The table below lists the band gap, longitudinal speed of sound, elastic constant C44 and elastic constant C11 of 7 crystals of three elements. All values were calculated with PBEsol in VASP.

<table>
<tr><th>crystal</th><th>band gap (eV)</th><th>longitudinal speed of sound (km/s)</th><th>C44 (GPa)</th><th>C11 (GPa)</th></tr>
<tr><td>MgHgS2 (P6_3mc)</td><td>0.7</td><td>4.0</td><td>13.4</td><td>83</td></tr>
<tr><td>SrSiAs2 (I-42d)</td><td>0.6</td><td>4.1</td><td>17.9</td><td>115</td></tr>
<tr><td>MgZn5Se6 (P3m1)</td><td>1.3</td><td>4.4</td><td>20.3</td><td>99</td></tr>
<tr><td>Zn3TeS2 (P3m1)</td><td>0.2</td><td>4.6</td><td>24.9</td><td>112</td></tr>
<tr><td>CoSiGe (half-Heusler)</td><td>0.0</td><td>5.9</td><td>60.7</td><td>212</td></tr>
<tr><td>ZrNiSn (half-Heusler)</td><td>0.5</td><td>5.5</td><td>72.1</td><td>258</td></tr>
<tr><td>Sc3PbC (Pm-3m)</td><td>0.0</td><td>5.8</td><td>76.4</td><td>230</td></tr>
</table>

In most pairs of crystals, the one with the larger band gap has the lower longitudinal speed of sound. Compare MgZn5Se6 with MgHgS2: although MgZn5Se6 has the larger band gap, 1.3 eV as opposed to 0.7 eV, its longitudinal speed of sound (4.4 km/s) is higher than that of MgHgS2 (4.0 km/s).